**Survey of crystals of space group C2/m that contain indium: density, volume per atom and band gap**

Below are 12 crystals of space group C2/m that contain indium with their density, volume per atom and band gap. Every value comes from a PBEsol calculation in VASP 6.6.1.

```json
[
  {"crystal": "ScAl4InN6", "density (g/cm³)": 5.07, "volume per atom (Å³)": 9.6, "band gap (eV)": 2.40},
  {"crystal": "Al2InN3", "density (g/cm³)": 5.92, "volume per atom (Å³)": 9.9, "band gap (eV)": 2.37},
  {"crystal": "YSc2AlInN5", "density (g/cm³)": 5.62, "volume per atom (Å³)": 11.5, "band gap (eV)": 1.00},
  {"crystal": "AlIn3N4", "density (g/cm³)": 7.66, "volume per atom (Å³)": 11.6, "band gap (eV)": 0.68},
  {"crystal": "InNi2", "density (g/cm³)": 9.50, "volume per atom (Å³)": 13.5, "band gap (eV)": 0.00},
  {"crystal": "InCo2Sb", "density (g/cm³)": 9.23, "volume per atom (Å³)": 15.9, "band gap (eV)": 0.00},
  {"crystal": "In3Cu5O4", "density (g/cm³)": 6.21, "volume per atom (Å³)": 16.2, "band gap (eV)": 0.00},
  {"crystal": "Al5In", "density (g/cm³)": 3.87, "volume per atom (Å³)": 17.8, "band gap (eV)": 0.00},
  {"crystal": "InAgO", "density (g/cm³)": 7.34, "volume per atom (Å³)": 18.0, "band gap (eV)": 0.00},
  {"crystal": "InAs", "density (g/cm³)": 7.19, "volume per atom (Å³)": 21.9, "band gap (eV)": 0.00},
  {"crystal": "GaIn", "density (g/cm³)": 6.90, "volume per atom (Å³)": 22.2, "band gap (eV)": 0.00},
  {"crystal": "Mg5In2", "density (g/cm³)": 3.68, "volume per atom (Å³)": 22.7, "band gap (eV)": 0.00}
]
```

- Crystals with a larger band gap mostly have a smaller volume per atom.
- Of all entries, Mg5In2 shows the largest volume per atom and ScAl4InN6 the smallest volume per atom.
- The 4 crystals that contain nitrogen have a mean volume per atom of 10.7 Å³, the others one of 18.5 Å³.

Compared with measured band gaps, those from PBEsol are usually too small.